A table of elastic constant C33 and volume per atom for crystals of space group P4/mmm that contain oxygen

Below are the elastic constant C33 and volume per atom of 9 crystals of space group P4/mmm that contain oxygen. None of these numbers comes from experiment. They were all calculated in VASP at the PBEsol level.

| crystal | C33 (GPa) | volume per atom (Å³) |
|---|---|---|
| CdPdO2 | 150.77 | 12.231 |
| SrNiO2 | 180.89 | 12.594 |
| Ba2InSbO6 | 227.95 | 14.351 |
| Ca3MgO4 | 237.98 | 12.716 |
| Sr2TaAlO6 | 294.54 | 12.007 |
| SrCaSn2O6 | 313.68 | 13.221 |
| RbHf2AlO6 | 392.22 | 14.143 |
| Rb2TaNbO6 | 413.78 | 13.059 |
| LiTiO2 | 608.86 | 8.471 |

In this set, Ba2InSbO6 has the largest volume per atom: 14.351 Å³. LiTiO2 lies at the other end, with 8.471 Å³. Look at the volume per atom and elastic constant C33 columns side by side. No clear trend appears in this set.